The values in the table were obtained from PBEsol calculations in VASP 6.6.1 and cover the shear modulus and elastic constant C44 of 13 crystals that contain calcium.

```json
[
  {"crystal": "BaCaLi2Bi2", "structure": "P-3m1", "shear modulus (GPa)": 27, "C44 (GPa)": 27.77},
  {"crystal": "CaLiP", "structure": "P-62m", "shear modulus (GPa)": 43, "C44 (GPa)": 51.68},
  {"crystal": "CaZn3O4", "structure": "I-42m", "shear modulus (GPa)": 29, "C44 (GPa)": 48.16},
  {"crystal": "CaSb2O6", "structure": "P-31m", "shear modulus (GPa)": 54, "C44 (GPa)": 44.62},
  {"crystal": "Ca2MgTe3", "structure": "P-3m1", "shear modulus (GPa)": 26, "C44 (GPa)": 30.59},
  {"crystal": "Rb2Ca2SbAs", "structure": "P4mm", "shear modulus (GPa)": 11, "C44 (GPa)": 6.87},
  {"crystal": "Ca2MgO3", "structure": "P-3m1", "shear modulus (GPa)": 81, "C44 (GPa)": 86.24},
  {"crystal": "CaPd2P2", "structure": "I4/mmm", "shear modulus (GPa)": 53, "C44 (GPa)": 61.66},
  {"crystal": "CaCdO2", "structure": "P-4m2", "shear modulus (GPa)": 15, "C44 (GPa)": 30.58},
  {"crystal": "CaLaAlO4", "structure": "I4mm", "shear modulus (GPa)": 92, "C44 (GPa)": 97.78},
  {"crystal": "CaMg2Sb2", "structure": "P-3m1", "shear modulus (GPa)": 27, "C44 (GPa)": 29.68},
  {"crystal": "CaGaSnH", "structure": "P3m1", "shear modulus (GPa)": 33, "C44 (GPa)": 30.13},
  {"crystal": "Ca3Ag3BiP2", "structure": "P-6", "shear modulus (GPa)": 37, "C44 (GPa)": 39.63}
]
```

Across the table, the elastic constant C44 was generally higher for crystals whose shear modulus was higher. Comparing BaCaLi2Bi2 with CaCdO2 went against the tendency: the shear modulus of BaCaLi2Bi2 was higher (27 GPa against 15 GPa), yet its elastic constant C44 was lower (27.77 GPa against 30.58 GPa). Another exception was found for CaSb2O6 and CaLiP. Although the shear modulus of CaSb2O6 was higher (54 GPa, compared with 43 GPa for CaLiP), its elastic constant C44 of 44.62 GPa was lower than the 51.68 GPa of CaLiP. The 5 crystals that contain oxygen had a mean shear modulus of 54 GPa, against 32 GPa for the remaining crystals. Of the crystals in the table, CaLaAlO4 had the highest shear modulus, at 92 GPa, and Rb2Ca2SbAs the lowest shear modulus, at 11 GPa.